## Band gap, density and mean nearest-neighbour distance for a set of crystals that contain oxygen

Each row is one of 9 crystals that contain oxygen. The columns give the band gap, density and mean nearest-neighbour distance. These were calculated in CP2K 2026.2 with LDA.

```
crystal                    band gap (eV)  density (g/cm³)  mean nearest-neighbour distance (Å)
TlBiO3 (cubic perovskite)            0.0            10.07                                 2.29
La2YCu3O6 (C2/m)                     2.5             5.47                                 1.93
Al2O3 (R3m)                          4.4             3.84                                 1.85
CdTiO3 (Imma)                        1.9             6.44                                 1.99
MgO2 (R-3m)                          2.5             3.16                                 1.67
Zr3SnO8 (I-42m)                      4.0             6.57                                 2.02
GeO2 (P2_13)                         3.8             3.88                                 1.71
Ti2SiO2 (I-4m2)                      0.0             3.45                                 1.95
La2TiZnO6 (R-3)                      3.0             6.82                                 2.03
```

The density and the mean nearest-neighbour distance tend to rise together. A higher density mostly goes with a larger mean nearest-neighbour distance. One exception is GeO2. It has a higher density than Ti2SiO2 (3.88 g/cm³ against 3.45 g/cm³), but a smaller mean nearest-neighbour distance (1.71 Å against 1.95 Å). The largest value of the density is 10.07 g/cm³, for TlBiO3. The smallest is 3.16 g/cm³, for MgO2.